The table lists mean nearest-neighbour distance and density for 7 crystals that contain germanium, calculated with PBEsol in VASP. Mean atomic masses are derived from the formulas, not from the calculations.

```
crystal                mean atomic mass (u)  mean nearest-neighbour distance (Å)  density (g/cm³)
Hf2Si2GeSnN8 (Pm)                     51.18                                1.847             6.26
Mn3GeC (Pm-3m)                        49.89                                2.028             7.89
Ge3C (P3m1)                           57.48                                2.137             5.62
ZrHfGe2O6 (P4/mmm)                    51.10                                2.200             6.28
CuAgHgGeSe4 (I-4)                     95.06                                2.445             6.50
Sr3CdSiGe4 (Cm)                       77.10                                2.766             5.26
Ge2Pb2TeSe2S (P4/mmm)                109.66                                2.875             7.01
```

A larger mean nearest-neighbour distance mostly goes with a higher mean atomic mass in this table. The tendency does not hold for Mn3GeC compared with Hf2Si2GeSnN8. With mean nearest-neighbour distance values of 2.028 Å and 1.847 Å, their mean atomic masses are 49.89 u and 51.18 u, so the mean atomic mass of Mn3GeC is lower. The largest mean nearest-neighbour distance in the table belongs to Ge2Pb2TeSe2S (2.875 Å), the smallest to Hf2Si2GeSnN8 (1.847 Å).